### Calculated elastic constant C12, mean nearest-neighbour distance, elastic constant C33 and elastic constant C13 for crystals of space group R3m

The elastic constant C12, mean nearest-neighbour distance, elastic constant C33 and elastic constant C13 tabulated here were calculated for 10 crystals of space group R3m. The calculations used SevenNet-l3i5 and were run in SevenNet.

```
crystal     C12 (GPa)  mean nearest-neighbour distance (Å)  C33 (GPa)  C13 (GPa)
MgSnBi2         22.03                                 2.93       28.6      21.58
ZnHgTeSe        32.01                                 2.59       72.2      25.75
Al2Ga3AsP4      51.11                                 2.38      145.0      39.38
ScBN2          172.13                                 1.69      386.0     103.60
Mg2ZnCdO4      104.48                                 2.17      279.7      95.73
In5BiSb4        30.86                                 2.89       59.1      29.35
Mg3ScGaO6      113.99                                 1.99      218.5      86.33
Re3MoTe4S4      38.62                                 2.50       62.7      36.83
InAg3Au         77.18                                 2.93      106.6      65.54
SiPbC2          40.72                                 2.00      299.5      64.92
```

As a rule, though not without exceptions, the crystals with a larger mean nearest-neighbour distance are those with a lower elastic constant C33. InAg3Au and Re3MoTe4S4 illustrate an exception: the mean nearest-neighbour distance of InAg3Au (2.93 Å) is larger than that of Re3MoTe4S4 (2.50 Å), but the elastic constant C33 of InAg3Au (106.6 GPa) is higher than that of Re3MoTe4S4 (62.7 GPa).